For 19 crystals of four elements, formation energy, mean nearest-neighbour distance and density were calculated with SevenNet-0 using SevenNet. The results are tabulated below. The mean atomic mass is not a calculated result but follows from the formula.

| crystal | mean atomic mass (u) | formation energy (eV/atom) | mean nearest-neighbour distance (Å) | density (g/cm³) |
|---|---|---|---|---|
| MgZnHgTe3 (P3m1) | 112 | -0.5115 | 2.76 | 5.55 |
| Mg4ScAlO7 (P6_3/mmc) | 22 | -2.9197 | 1.97 | 3.09 |
| Na2MnZnSb2 (P-4m2) | 68 | -0.2315 | 2.95 | 4.52 |
| BaCaZr2O6 (Amm2) | 46 | -3.2025 | 2.18 | 5.03 |
| AlGaInSb3 (Imm2) | 96 | -0.1424 | 2.73 | 4.95 |
| MgTi2GeO6 (R3) | 29 | -2.5553 | 1.95 | 4.24 |
| MnFe3NiPt (P4mm) | 79 | -0.0367 | 2.51 | 10.86 |
| K2TaNbO6 (R3m) | 45 | -2.5880 | 2.11 | 5.56 |
| HfTiMoN3 (Imm2) | 61 | -1.2689 | 2.15 | 9.63 |
| LaCeNi5Cu5 (Amm2) | 74 | -0.2535 | 2.54 | 8.43 |
| Zr2SiGeO8 (Pm) | 34 | -2.6344 | 1.92 | 5.17 |
| In2Ag3Au3Sn (P3m1) | 140 | -0.0597 | 2.79 | 9.82 |
| LiTi2AlO6 (Pmm2) | 23 | -2.7612 | 1.80 | 2.79 |
| LiHf2BiO6 (P4/mmm) | 67 | -2.5899 | 2.20 | 8.09 |
| LiCuAgS2 (I-4m2) | 48 | -0.3007 | 2.48 | 4.88 |
| Co3IrSiGe (Pm) | 78 | -0.3094 | 2.35 | 10.70 |
| Zn2Ga2CdO6 (R3m) | 44 | -1.5150 | 2.00 | 5.91 |
| ZrHfTi2O8 (Pmmm) | 41 | -3.2070 | 2.02 | 5.74 |
| MgZnIn4O8 (F-43m) | 48 | -1.7280 | 2.10 | 6.05 |

The largest mean nearest-neighbour distance is found for Na2MnZnSb2 and the smallest mean nearest-neighbour distance for LiTi2AlO6, at 2.95 Å and 1.80 Å. Where the mean atomic mass is higher, the mean nearest-neighbour distance is mostly larger as well. Against this tendency, AlGaInSb3 has a higher mean atomic mass than Na2MnZnSb2 (96 u against 68 u) and still a smaller mean nearest-neighbour distance (2.73 Å against 2.95 Å).